**Crystals of three elements compared by mean nearest-neighbour distance, density and Debye temperature**

Listed below are 14 crystals of three elements with their mean nearest-neighbour distance, density and Debye temperature, each worked out in LAMMPS with EAM.

```
crystal            mean nearest-neighbour distance (Å)  density (g/cm³)  elastic Debye temperature (K)
Ti2Al5Pt (P2)                                     2.82              5.4                            327
Fe2CoNi (Imm2)                                    2.51              8.4                            341
CoNiCu (Imm2)                                     2.51              8.9                            420
FeCoPd (Imm2)                                     2.57              9.7                            328
Fe2NiPd5 (I4/mmm)                                 2.68             10.7                            321
Fe3Pd4Pt (Pmmm)                                   2.66             12.0                            315
TaWMo4 (Cmme)                                     2.74             12.9                            397
CoNiPt (I4mm)                                     2.50             14.4                            290
FeNi4Pt3 (I4/mmm)                                 2.55             15.2                            277
TaW2Mo2 (C2/m)                                    2.73             15.2                            374
Ni2CuAu5 (P2/m)                                   2.70             16.1                            203
FeNiPt2 (Pmmm)                                    2.60             16.5                            263
ZrAu7Pt (Imm2)                                    2.87             17.3                            140
TiAu7Pt (Imm2)                                    2.86             17.6                            161
```

The Debye temperature and the density mostly pull in opposite directions here: a higher Debye temperature usually comes with a lower density. Not all crystals follow this pattern. The Debye temperature is higher for TaWMo4 (397 K) than for Ti2Al5Pt (327 K), whereas the density of TaWMo4 (12.9 g/cm³) is higher than that of Ti2Al5Pt (5.4 g/cm³). Looking down the Debye temperature column, the largest value belongs to CoNiCu (420 K) and the smallest to ZrAu7Pt (140 K).